The table lists the substitution energy, change in volume per atom and distance to the site's neighbours of 11 point defects in crystals that contain bismuth. All values were calculated with r2SCAN+D3(BJ) in the unnamed code.

| crystal | crystal structure | defect | substitution energy (eV) | change in volume (%) | mean distance to neighbours (Å) |
|---|---|---|---|---|---|
| Bi2S2O | Cmme | As-doped, cell of 30 atoms | 1.83 | 0.5 | 2.86 |
| Bi2Te2S | R-3m | P-doped, cell of 35 atoms | 1.63 | -2.2 | 2.70 |
| Bi3Te2S | P-3m1 | P-doped, cell of 36 atoms | 1.40 | -0.7 | 2.75 |
| Bi3SbTe5Se | R3m | As-doped, cell of 40 atoms | 1.25 | -1.4 | 2.85 |
| BiSb3Te5Se | R3m | P-doped, cell of 40 atoms | 1.23 | -1.6 | 2.67 |
| Bi2TeI | R-3m | P-doped, cell of 32 atoms | 0.99 | -2.7 | 2.73 |
| Bi3Se4 | R-3m | I-doped, cell of 28 atoms | 0.95 | 2.1 | 3.27 |
| Mg3BiSb | P3m1 | Li-doped, −0.8% biaxial strain in the (0001) plane, cell of 30 atoms | -0.06 | -0.2 | 3.13 |
| Bi2Sb4Te9 | Cm | Br-doped, cell of 30 atoms | -0.33 | 0.4 | 3.26 |
| La2BiO2 | I4/mmm | F-doped, cell of 25 atoms | -0.57 | -1.0 | 2.49 |
| AlIn3BiAs3 | Amm2 | Se-doped, cell of 32 atoms | -1.41 | -1.1 | 2.69 |

The largest distance to the site's neighbours here is 3.27 Å, for I-doped Bi3Se4. The smallest is 2.49 Å, for F-doped La2BiO2. Crystals with a larger distance to the site's neighbours mostly have a larger change in volume per atom as well. The tendency has exceptions.

Compare P-doped Bi2TeI with F-doped La2BiO2. The distance to the site's neighbours of P-doped Bi2TeI is larger, at 2.73 Å versus 2.49 Å. Its change in volume per atom, at -2.7 % versus -1.0 %, is smaller all the same. The distance to the site's neighbours hardly separates P-doped Bi3Te2S (2.75 Å) from P-doped Bi2TeI (2.73 Å). The change in volume per atom does, with -0.7 % against -2.7 %.

Only neutral defects are considered. Their energies assume exchange of atoms with the pure elements.